Calculations with HSEsol in VASP give the minimum direct gap and electron affinity for the 14 films with (110) faces in the table below. The atomic positions and cell shapes come from an earlier relaxation with PBEsol.

\begin{tabular}{lrrrr}
\hline
crystal & crystal structure & film & minimum direct gap (eV) & electron affinity (eV) \\
\hline
InTe(110) & C2/m & 8.3 Å & 1.32 & 4.730 \\
HgTe(110) & zinc blende & 13.8 Å & 0.82 & 4.479 \\
InP(110) & zinc blende & 8.3 Å & 1.99 & 3.784 \\
ZnSe(110) & zinc blende & 10.0 Å & 2.83 & 3.531 \\
GaAs(110) & zinc blende & 4.0 Å & 2.47 & 3.485 \\
Pb2SeS(110) & P4/mmm & 12.0 Å & 1.38 & 3.390 \\
ZnS(110) & – & 10 Å, S at the surface & 3.57 & 3.216 \\
Zn5Te2S3(110) & – & 10 Å, Te at the surface & 2.18 & 3.162 \\
SiGe(110) & zinc blende & 3.9 Å, H-capped & 2.85 & 2.617 \\
SrTe(110) & rock salt & 11.7 Å & 2.07 & 2.489 \\
NaI(110) & rock salt & 4.5 Å & 4.44 & 2.113 \\
NaCl(110) & rock salt & 21.8 Å & 5.69 & 1.573 \\
LaTaO4(110) & C2/m & 7.7 Å & 5.75 & 1.552 \\
CsKSe(110) & half-Heusler & 14.2 Å & 2.52 & 1.524 \\
\hline
\end{tabular}

On the whole, the minimum direct gap is smaller where the electron affinity is larger, although this is a tendency and not a strict rule. ZnSe(110) and SrTe(110) go against this. Although ZnSe(110) has the larger electron affinity of the two (3.531 eV and 2.489 eV), its minimum direct gap of 2.83 eV is larger than the 2.07 eV of SrTe(110). The same kind of exception appears with ZnS(110) and CsKSe(110). Here ZnS(110) is the one with the larger electron affinity, 3.216 eV as opposed to 1.524 eV, yet the minimum direct gap of ZnS(110), 3.57 eV, is larger than the 2.52 eV found for CsKSe(110). With electron affinities of 1.552 eV and 1.524 eV, LaTaO4(110) and CsKSe(110) are almost alike in this respect, yet the minimum direct gap is 5.75 eV for the one and 2.52 eV for the other. The electron affinity ranges from 1.524 eV for CsKSe(110) up to 4.730 eV for InTe(110).